For 9 crystals that contain arsenic, the table gives the volume per atom and net spin moment per atom. These are calculated values, obtained with PBE in VASP 6.6.1. As a rule, PBE overestimates volumes slightly. The densities are therefore slightly lower than measured ones.

```
crystal       structure  volume per atom (Å³)  net moment per atom (μB)
K2NaMnAs2          Ibam                  28.3                     0.667
BaFeHgAs2         I-4m2                  24.4                     0.000
CaLi3MnAs3          R-3                  20.1                     0.000
Cd2Ni3Si3As6      I-43m                  18.8                     0.000
LaFe2As2         P3_221                  18.6                     0.204
EuFe2AsP           I4mm                  16.1                     1.359
Fe3Pt3SbAs2       P-62m                  15.7                     0.904
Lu4Ni9As5          R-3m                  15.0                     0.000
Nb5Ni4As4          I4/m                  14.8                     0.000
```

In this table the net spin moment per atom and the volume per atom show no clear relation to each other. A mean volume per atom of 16.2 Å³ is found for the 3 crystals that contain nickel, against 20.5 Å³ for the remaining ones.